Listed here are the bulk modulus and elastic constant C13 of 15 crystals of two elements, as obtained from PET-OMat-S+D3(BJ) calculations run in UPET 0.3.1.

```
crystal	bulk modulus (GPa)	C13 (GPa)
Gd2O3 (P-3m1)	138	92.86
GaF3 (R-3c)	42	38.81
BP (R-3m)	162	36.85
AlCl3 (R-3c)	44	28.59
ZnTe (wurtzite)	49	26.39
SiS2 (CdI2 type)	51	19.95
WSe2 (P6_3/mmc)	57	17.70
ZrSe2 (CdI2 type)	41	14.33
GeO2 (P4_12_12)	23	13.62
PbO (P4/nmm)	29	13.44
InS (P6_3/mmc)	31	12.52
MgCl2 (R-3m)	26	9.48
TaF5 (I4/m)	24	3.77
BiF5 (I4/m)	23	3.37
NbF5 (I4/m)	22	2.92
```

If one sorts the crystals by bulk modulus, the elastic constant C13 mostly increases along with it: a higher bulk modulus tends to come with a higher elastic constant C13. The tendency does not hold for WSe2 and GaF3. With 57 GPa against 42 GPa, WSe2 has the higher bulk modulus, but with 17.70 GPa against 38.81 GPa, its elastic constant C13 is lower.